Calculated values of electron affinity, minimum direct gap, ionisation energy and surface energy are given below for 16 films with (10-10) faces. All calculations used PBE and were run in CP2K.

| crystal | crystal structure | film | electron affinity (eV) | minimum direct gap (eV) | ionisation energy (eV) | surface energy (J/m²) |
|---|---|---|---|---|---|---|
| Cs2BrCl(10-10) | R-3m | 5.9 Å | 1.4 | 3.892 | 5.28 | 0.179 |
| MgO(10-10) | P6_3/mmc | 12.2 Å | 2.1 | 3.091 | 5.20 | 1.084 |
| K2TiF6(10-10) | P-3m1 | 5.0 Å | 2.5 | 4.683 | 7.14 | 0.224 |
| AlN(10-10) | wurtzite | 13.5 Å | 3.0 | 2.832 | 5.69 | 2.188 |
| V2Tl4O7(10-10) | P-3m1 | 15.8 Å | 3.0 | 2.680 | 5.72 | 0.180 |
| Zn2SeS(10-10) | P6_3mc | 3.4 Å | 3.6 | 2.266 | 5.84 | 0.247 |
| HfSiC2(10-10) | P6_3mc | 5.8 Å | 3.8 | 1.106 | 4.78 | 1.551 |
| B6As2PN3(10-10) | P31m | 13.4 Å | 3.9 | 0.556 | 4.17 | −1.047 |
| Pb6SeS5(10-10) | P-3m1 | 11.1 Å | 4.0 | 0.853 | 4.81 | 0.396 |
| MgZnO2(10-10) | R-3m | 5.3 Å | 4.0 | 0.983 | 4.99 | 1.574 |
| ZnS(10-10) | P6_3mc | 13.3 Å | 4.0 | 1.838 | 5.87 | 0.525 |
| ZnSe(10-10) | wurtzite | 10.5 Å | 4.1 | 1.647 | 5.71 | 0.283 |
| InP(10-10) | wurtzite | 7.2 Å | 4.2 | 1.175 | 5.35 | 0.500 |
| CuCl(10-10) | wurtzite | 9.9 Å | 4.2 | 1.221 | 5.46 | −0.148 |
| ZnHgSe2(10-10) | P6_3mc | 3.7 Å | 4.2 | 1.194 | 5.44 | 0.152 |
| InN(10-10) | wurtzite | 12.3 Å | 5.0 | 0.255 | 5.21 | 1.185 |

The data suggest that the electron affinity is generally smaller for crystals with a larger minimum direct gap. Compare CuCl(10-10) with B6As2PN3(10-10): minimum direct gap 1.221 eV against 0.556 eV, electron affinity 4.2 eV against 3.9 eV. Here the larger minimum direct gap comes with a larger electron affinity, contrary to the tendency. The largest minimum direct gap belongs to K2TiF6(10-10) (4.683 eV) and the smallest to InN(10-10) (0.255 eV).